## Calculated change in volume per atom, distance to the site's neighbours and density of states near the Fermi level of point defects in crystals that contain silver

A table of 13 point defects in crystals that contain silver is given below, with the change in volume per atom, distance to the site's neighbours and density of states near the Fermi level of each. These quantities were computed with r2SCAN, and VASP 6.6.1 was used for the calculations.

```json
[
  {"crystal": "AgO", "crystal structure": "P4_2/mmc", "defect": "6.25% N", "change in volume (%)": -0.5, "mean distance to neighbours (Å)": 2.08, "DOS within 0.4 eV of the Fermi level (states/eV per atom)": 0.47},
  {"crystal": "Ag2F", "crystal structure": "CdI2 type", "defect": "Cd-doped, cell of 27 atoms", "change in volume (%)": 1.1, "mean distance to neighbours (Å)": 2.31, "DOS within 0.4 eV of the Fermi level (states/eV per atom)": 0.13},
  {"crystal": "TaAgS3", "crystal structure": "Cmcm", "defect": "Nb-doped, cell of 30 atoms", "change in volume (%)": 0.0, "mean distance to neighbours (Å)": 2.57, "DOS within 0.4 eV of the Fermi level (states/eV per atom)": 0.04},
  {"crystal": "AgPt", "crystal structure": "R-3m", "defect": "25% Li", "change in volume (%)": -3.1, "mean distance to neighbours (Å)": 2.80, "DOS within 0.4 eV of the Fermi level (states/eV per atom)": 0.38},
  {"crystal": "AgPtRu2", "crystal structure": "P3m1", "defect": "16.7% Au", "change in volume (%)": 2.4, "mean distance to neighbours (Å)": 2.84, "DOS within 0.4 eV of the Fermi level (states/eV per atom)": 0.67},
  {"crystal": "Al5Ag", "crystal structure": "C2/m", "defect": "Ga-doped, cell of 36 atoms", "change in volume (%)": 0.1, "mean distance to neighbours (Å)": 2.85, "DOS within 0.4 eV of the Fermi level (states/eV per atom)": 0.33},
  {"crystal": "Ag", "crystal structure": "fcc", "defect": "6.25% Pt", "change in volume (%)": -1.0, "mean distance to neighbours (Å)": 2.88, "DOS within 0.4 eV of the Fermi level (states/eV per atom)": 0.27},
  {"crystal": "Mg4CdAg5", "crystal structure": "P4/mmm", "defect": "6.25% In", "change in volume (%)": 0.4, "mean distance to neighbours (Å)": 2.90, "DOS within 0.4 eV of the Fermi level (states/eV per atom)": 0.24},
  {"crystal": "Li2AgSn", "crystal structure": "F-43m", "defect": "Mg-doped, cell of 32 atoms", "change in volume (%)": 1.3, "mean distance to neighbours (Å)": 2.92, "DOS within 0.4 eV of the Fermi level (states/eV per atom)": 0.24},
  {"crystal": "TiAg", "crystal structure": "P4/nmm", "defect": "6.25% In", "change in volume (%)": 0.8, "mean distance to neighbours (Å)": 2.95, "DOS within 0.4 eV of the Fermi level (states/eV per atom)": 0.51},
  {"crystal": "InAg6Sn", "crystal structure": "P4/mmm", "defect": "Hg-doped, cell of 32 atoms", "change in volume (%)": 0.0, "mean distance to neighbours (Å)": 2.98, "DOS within 0.4 eV of the Fermi level (states/eV per atom)": 0.29},
  {"crystal": "Ag3Sb", "crystal structure": "Pmm2", "defect": "16.7% Zn", "change in volume (%)": -0.1, "mean distance to neighbours (Å)": 3.01, "DOS within 0.4 eV of the Fermi level (states/eV per atom)": 0.31},
  {"crystal": "In2Ag", "crystal structure": "I4/mcm", "defect": "6.25% Cd", "change in volume (%)": -0.3, "mean distance to neighbours (Å)": 3.36, "DOS within 0.4 eV of the Fermi level (states/eV per atom)": 0.35}
]
```

The change in volume per atom ranges from -3.1 % for AgPt with 25% Li to 2.4 % for AgPtRu2 with 16.7% Au. From these values, no clear connection between change in volume per atom and density of states near the Fermi level can be drawn.